**Computed ionisation energy, band gap and electron affinity across films that contain sulfur**

The table lists the ionisation energy, band gap and electron affinity of 9 films that contain sulfur. All values were calculated with PBEsol in CP2K 2026.2. The crystal structures were relaxed beforehand with r2SCAN.

<table>
<tr><th>crystal</th><th>crystal structure</th><th>film</th><th>ionisation energy (eV)</th><th>band gap (eV)</th><th>electron affinity (eV)</th></tr>
<tr><td>TiSnS4(110)</td><td>Imma</td><td>7.5 Å</td><td>6.3</td><td>0.607</td><td>5.69</td></tr>
<tr><td>RuS2(001)</td><td>Pa-3</td><td>8.4 Å</td><td>5.1</td><td>0.771</td><td>4.33</td></tr>
<tr><td>OsS2(001)</td><td>Pa-3</td><td>11.2 Å</td><td>4.8</td><td>0.465</td><td>4.30</td></tr>
<tr><td>Cd2SeS(11-20)</td><td>R-3m</td><td>3.9 Å</td><td>5.3</td><td>1.031</td><td>4.25</td></tr>
<tr><td>Ga4CdBi4S(010)</td><td>R3m</td><td>8.9 Å</td><td>4.3</td><td>0.496</td><td>3.83</td></tr>
<tr><td>Zn3TeSeS(100)</td><td>Imm2</td><td>6.1 Å</td><td>5.2</td><td>1.439</td><td>3.79</td></tr>
<tr><td>Zn3SeS2(11-20)</td><td>P3m1</td><td>3.9 Å</td><td>6.0</td><td>2.714</td><td>3.32</td></tr>
<tr><td>CuAgS(010)</td><td>Pnma</td><td>4.0 Å</td><td>5.4</td><td>2.346</td><td>3.10</td></tr>
<tr><td>KLuS2(11-20)</td><td>R-3m</td><td>6.0 Å</td><td>4.2</td><td>1.857</td><td>2.32</td></tr>
</table>

Top of the range in band gap: Zn3SeS2(11-20), 2.714 eV. Bottom: OsS2(001), 0.465 eV. In most cases, where the band gap is larger, the electron affinity is smaller. The trend fails for TiSnS4(110) against OsS2(001). Band gap: 0.607 eV and 0.465 eV. Electron affinity: 5.69 eV and 4.30 eV. The electron affinity of TiSnS4(110) is larger despite the larger band gap.